Table of density and mean nearest-neighbour distance for crystals of space group R3c

Below are calculated density and mean nearest-neighbour distance for 14 crystals of space group R3c. The values come from MACE-MPA-0 calculations run in MACE. The mean atomic mass follows directly from the composition and is not a calculated quantity.

| crystal | density (g/cm³) | mean nearest-neighbour distance (Å) | mean atomic mass (u) |
|---|---|---|---|
| TaAgS3 | 6.296 | 2.39 | 77.00 |
| InFeO3 | 6.125 | 2.03 | 43.73 |
| AlInO3 | 5.973 | 1.95 | 37.96 |
| FeSbO3 | 5.408 | 1.99 | 45.12 |
| CoNiO3 | 5.932 | 1.89 | 33.12 |
| TiZnO3 | 5.022 | 1.91 | 32.25 |
| HfMnO3 | 7.345 | 2.09 | 56.29 |
| BiFeO3 | 7.911 | 2.06 | 62.56 |
| AlInS3 | 3.983 | 2.43 | 47.60 |
| AlInSe3 | 5.381 | 2.60 | 75.74 |
| MgHfO3 | 7.148 | 2.05 | 50.16 |
| ScTiO3 | 4.164 | 2.03 | 28.16 |
| NbAgS3 | 4.734 | 2.38 | 59.39 |
| VInO3 | 6.045 | 2.05 | 42.75 |

A larger mean nearest-neighbour distance mostly goes with a higher mean atomic mass. AlInS3 and BiFeO3 do not follow this: AlInS3 has the larger mean nearest-neighbour distance (2.43 Å against 2.06 Å), but its mean atomic mass is lower (47.60 u against 62.56 u). AlInO3 1.95 Å, AlInS3 2.43 Å, AlInSe3 2.60 Å: with one element moving down its group, the mean nearest-neighbour distance grows at every step. AlInSe3 marks the upper end of the mean nearest-neighbour distance range with 2.60 Å, and CoNiO3 the lower end with 1.89 Å.